**Exercise on point defects in crystals that contain nitrogen: distance to the site's neighbours and change in volume per atom**

For this exercise we calculated the distance to the site's neighbours and change in volume per atom of 14 point defects in crystals that contain nitrogen with MACE-MPA-0, using MACE, and collected the results in the table.

<table>
<tr><th>crystal</th><th>crystal structure</th><th>defect</th><th>mean distance to neighbours (Å)</th><th>change in volume (%)</th></tr>
<tr><td>Ge3N4</td><td>P6_3/m</td><td>Sb-doped, cell of 28 atoms</td><td>1.977</td><td>2.00</td></tr>
<tr><td>ZrN</td><td>NiAs type</td><td>25% Hf</td><td>2.273</td><td>-1.31</td></tr>
<tr><td>HfGeSn2N4</td><td>Cm</td><td>25% Sb</td><td>2.181</td><td>0.50</td></tr>
<tr><td>Na3BN2</td><td>P2_1/c</td><td>Hg-doped, cell of 24 atoms</td><td>2.037</td><td>10.95</td></tr>
<tr><td>MgSiN2</td><td>Pna2_1</td><td>S-doped, cell of 32 atoms</td><td>2.187</td><td>4.45</td></tr>
<tr><td>Ti4AlN3</td><td>P6_3/mmc</td><td>16.7% Ge</td><td>2.888</td><td>-0.26</td></tr>
<tr><td>Sc4In3N7</td><td>C2/m</td><td>8.33% Pb</td><td>2.419</td><td>1.07</td></tr>
<tr><td>SiGeN2O</td><td>P2_1</td><td>25% As</td><td>2.338</td><td>4.15</td></tr>
<tr><td>AlGa2N3</td><td>P3m1</td><td>Ti-doped, cell of 48 atoms</td><td>1.947</td><td>0.29</td></tr>
<tr><td>WMoN2</td><td>Pmm2</td><td>Nb-doped, cell of 32 atoms</td><td>2.208</td><td>0.71</td></tr>
<tr><td>YScGaN3</td><td>P3m1</td><td>O-doped, −3% biaxial strain in the (0001) plane, cell of 24 atoms</td><td>2.318</td><td>0.60</td></tr>
<tr><td>ZrHfN2</td><td>Pmma</td><td>25% W</td><td>2.262</td><td>-2.11</td></tr>
<tr><td>ThN</td><td>rock salt</td><td>S-doped, cell of 32 atoms</td><td>2.740</td><td>1.92</td></tr>
<tr><td>ScAl3N4</td><td>Pm</td><td>25% Si</td><td>2.430</td><td>17.65</td></tr>
</table>

The distance to the site's neighbours ranges from 1.947 Å for Ti-doped AlGa2N3 to 2.888 Å for Ti4AlN3 with 16.7% Ge. In this table the distance to the site's neighbours and the change in volume per atom show no clear relation to each other. Sc4In3N7 with 8.33% Pb (2.419 Å) and ScAl3N4 with 25% Si (2.430 Å) are close in distance to the site's neighbours, yet they stand well apart in change in volume per atom, at 1.07 % and 17.65 %.